The mean nearest-neighbour distance and density of crystals of space group Pmn2_1 that contain oxygen

This table gives the mean nearest-neighbour distance and density of 18 crystals of space group Pmn2_1 that contain oxygen. The figures were calculated, using PET-OMAD-S within UPET. Bear in mind that the mean atomic mass is a property of the formula alone and not an output of the calculations.

```
crystal    mean atomic mass (u)  mean nearest-neighbour distance (Å)  density (g/cm³)
HfWO4                      71.1                               2.0056             10.0
MgCdW2O6                   60.0                               2.0173              9.2
MgHf2CdO6                  59.0                               2.0815              8.4
HfSnO4                     60.2                               2.0699              8.1
MgCdSn2O6                  47.0                               2.0829              6.7
GeSnO4                     42.6                               1.9397              6.6
HfMoO5                     50.6                               1.8803              6.0
ZrWO5                      50.7                               1.8947              5.9
ZrGeO4                     38.0                               1.9428              5.7
TiWO5                      44.5                               1.8098              5.7
SiGeO4                     27.5                               1.8138              5.3
Li3BiO4                    36.7                               1.9644              5.1
YHO2                       30.5                               1.4627              4.5
NbVO5                      32.0                               1.7667              4.1
AlHO2                      15.0                               1.3605              3.6
Li3AsO4                    20.0                               1.8111              3.1
Li3VO4                     17.0                               1.8023              2.7
Li3PO4                     14.5                               1.6950              2.5
```

The density ranges from 2.5 g/cm³ for Li3PO4 up to 10.0 g/cm³ for HfWO4. The density and the mean atomic mass tend to rise together: a higher density mostly goes with a higher mean atomic mass. One case running against this is MgCdSn2O6, whose density (6.7 g/cm³) exceeds that of ZrWO5 (5.9 g/cm³) while its mean atomic mass (47.0 u) is lower than that of ZrWO5 (50.7 u). ZrWO5 has heavier atoms than MgCdSn2O6 and is nonetheless the less dense of the two. This is explained fully by the volume per atom, 14.30 Å³ for ZrWO5 compared with 11.60 Å³ for MgCdSn2O6, since density is mean atomic mass divided by that volume. Of the crystals in the table, 4 contain hafnium. Their density averages 8.1 g/cm³, against 5.0 g/cm³ for the others.